Computed minimum direct gap, electron affinity and surface energy for a set of films with (001) faces

For each of 9 films with (001) faces, the minimum direct gap, electron affinity and surface energy given in the table were obtained from PBEsol calculations carried out with GPAW.

| crystal | crystal structure | film | minimum direct gap (eV) | electron affinity (eV) | surface energy (J/m²) |
|---|---|---|---|---|---|
| LiCl(001) | rock salt | 7.7 Å | 5.91 | 1.194 | 0.178 |
| NaCl(001) | rock salt | 11.2 Å | 5.05 | 1.668 | 0.166 |
| PbF2(001) | P2_12_12_1 | 12.1 Å | 4.28 | 2.327 | 0.305 |
| MgSiO3(001) | C2/m | 22.1 Å | 2.86 | 3.241 | 1.557 |
| InI(001) | Cmcm | 9.4 Å | 1.57 | 3.578 | 0.186 |
| MgGeO3(001) | C2/m | 12.5 Å | 2.73 | 3.882 | 0.667 |
| HfO2(001) | Pbca | 10.1 Å | 3.35 | 3.983 | 1.841 |
| BiSeCl(001) | Pnma | 11.2 Å | 1.72 | 4.308 | 0.097 |
| PdPtTe4(001) | P2_1/c | 6.6 Å | 0.40 | 4.632 | 0.347 |

On the whole, a larger electron affinity is accompanied by a smaller minimum direct gap. An exception is HfO2(001). Its electron affinity (3.983 eV) is larger than that of InI(001) (3.578 eV), yet its minimum direct gap, 3.35 eV, is larger than the 1.57 eV of InI(001). The minimum direct gap ranges from 0.40 eV for PdPtTe4(001) to 5.91 eV for LiCl(001).